# Table of elastic constant C33, entropy at 298 K and density of states near the Fermi level for crystals of space group I4_1/amd

For 8 crystals of space group I4_1/amd, we calculated the elastic constant C33, entropy at 298 K and density of states near the Fermi level with PBEsol, running VASP 6.6.1. Here is what came out.

```
crystal	C33 (GPa)	entropy at 298 K (J/(K·mol of atoms))	DOS within 0.2 eV of the Fermi level (states/eV per atom)
LiAg	82	32.4	0.318
WB	608	20.6	0.306
MoB	588	17.0	0.333
AlAg	163	37.5	0.352
CrB	671	13.1	0.521
SrSi2	168	29.6	0.273
Ge2C	191	23.2	0.186
Si	192	26.0	0.358
```

Where the entropy at 298 K is higher, the elastic constant C33 is usually lower. A case that breaks the pattern is WB next to MoB. Its entropy at 298 K is higher, 20.6 J/(K·mol of atoms) compared with 17.0 J/(K·mol of atoms), and still its elastic constant C33 is higher, 608 GPa compared with 588 GPa. Splitting the table, we find a mean entropy at 298 K of 16.9 J/(K·mol of atoms) for the 3 crystals that contain boron and 29.7 J/(K·mol of atoms) for the others.